Here we consider 15 films that contain germanium and report their electron affinity, minimum direct gap and ionisation energy, which were calculated at the PBEsol level with CP2K.

| crystal | crystal structure | film | electron affinity (eV) | minimum direct gap (eV) | ionisation energy (eV) |
|---|---|---|---|---|---|
| SiGeSn2(11-20) | R3m | 6.4 Å, H-capped | 3.5 | 1.30 | 4.6 |
| ZnGeN2(010) | Pna2_1 | 6.4 Å | 4.4 | 1.78 | 6.1 |
| Ge3N4(0001) | P6_3/m | 4.6 Å | 5.9 | 0.37 | 6.2 |
| Ge5C(100) | I-4m2 | 5.6 Å, H-capped | 3.8 | 0.20 | 4.0 |
| MgGeO3(11-20) | R-3 | 5.0 Å | 4.5 | 2.69 | 7.1 |
| Si2GeC(100) | Pmn2_1 | 10.1 Å | 4.7 | 0.69 | 5.0 |
| Ca4SiGe(101) | P4/mmm | 4.1 Å | 2.1 | 0.77 | 2.7 |
| Ge2Sn(10-11) | P-3m1 | 3.4 Å, H-capped | 4.1 | 0.74 | 4.8 |
| Ge2SiN4(010) | P2_1/m | 4.5 Å | 5.5 | 0.54 | 6.0 |
| GeSb2Se4(11-20) | R-3m | 7.6 Å | 4.2 | 0.56 | 4.7 |
| SiGe3(110) | C2/m | 11.4 Å, H-capped | 3.6 | 1.03 | 4.5 |
| Sc2GeTe4(100) | I-4m2 | 11.7 Å | 4.5 | 0.67 | 4.9 |
| Ge5Sn(11-20) | P3m1 | 4.1 Å, H-capped | 3.3 | 1.95 | 5.0 |
| SiGe(110) | zinc blende | 11.8 Å, H-capped | 3.5 | 1.00 | 4.5 |
| CdGeN2(11-20) | P3m1 | 4.9 Å | 5.1 | 0.29 | 5.4 |

A larger electron affinity generally goes along with a higher ionisation energy in this set. Among the departures from this tendency is Ge5C(100). Its electron affinity of 3.8 eV exceeds the 3.3 eV of Ge5Sn(11-20), whereas its ionisation energy (4.0 eV) is lower than the 5.0 eV found for Ge5Sn(11-20). Averaged over the 4 crystals that contain nitrogen, the ionisation energy is 5.9 eV, while the remaining crystals average 4.7 eV. At one end of the range stands MgGeO3(11-20), with an ionisation energy of 7.1 eV, and at the other Ca4SiGe(101), with 2.7 eV.